# Net spin moments per atom for a set of crystals that contain oxygen

This table gives calculated values of net spin moments per atom for 8 crystals that contain oxygen. The calculations were done with PBEsol in VASP 6.6.1. Note for beginners: the structures were not relaxed with the same method. That step was done beforehand with PBE. The mean atomic mass is included for comparison. It follows from the formula rather than from the calculations.

```
crystal            mean atomic mass (u)  net moment per atom (μB)
SrCoSeO2 (P4/mmm)                 51.50                       0.0
TiCo2WO8 (Amm2)                   39.80                       0.6
CoNi3O6 (R3)                      33.10                       0.3
VO2 (I4/mmm)                      27.65                       0.3
VO2 (P2_1/c)                      27.65                       0.3
Li2CrO3 (Cc)                      18.98                       0.3
Mg6MnO8 (Fm-3m)                   21.92                       0.2
TiFeO3 (R3c)                      30.34                       0.8
```

Of the crystals in the table, TiFeO3 has the largest net spin moment per atom, at 0.8 μB, and SrCoSeO2 has the smallest, at 0.0 μB. There is no clear link between the net spin moment per atom and the mean atomic mass among these crystals.